The table lists the density of states near the Fermi level and Fermi velocity of 9 crystals that contain ruthenium, calculated with MS2 in GPAW. Before these calculations, the crystal structures were relaxed with r2SCAN.

| crystal | DOS within 0.2 eV of the Fermi level (states/eV per atom) | mean Fermi velocity (×10⁵ m/s) |
|---|---|---|
| RuMo2 (I4/mmm) | 1.15 | 4.3 |
| VRu (CsCl type) | 1.56 | 3.2 |
| VRu (Imma) | 0.87 | 3.8 |
| NbRu (CsCl type) | 1.46 | 3.3 |
| TiNbRu2 (P4/mmm) | 0.67 | 3.4 |
| Ta2Ru (I4/mmm) | 0.91 | 3.8 |
| TaRu (CsCl type) | 1.48 | 3.1 |
| Nb2Ru (I4/mmm) | 0.83 | 4.3 |
| AlRu (CsCl type) | 0.78 | 5.6 |

Crystals with a higher density of states near the Fermi level mostly have a lower Fermi velocity. The tendency does not hold for RuMo2 against TiNbRu2. With a density of states near the Fermi level of 1.15 states/eV per atom against 0.67 states/eV per atom, RuMo2 still has a Fermi velocity of 4.3 ×10⁵ m/s, which is higher than the 3.4 ×10⁵ m/s of TiNbRu2.

Across VRu (CsCl type) 3.2 ×10⁵ m/s, NbRu 3.3 ×10⁵ m/s, TaRu 3.1 ×10⁵ m/s, where one element moves down its group, the Fermi velocity shows no steady trend. The Fermi velocity ranges from 3.1 ×10⁵ m/s for TaRu to 5.6 ×10⁵ m/s for AlRu.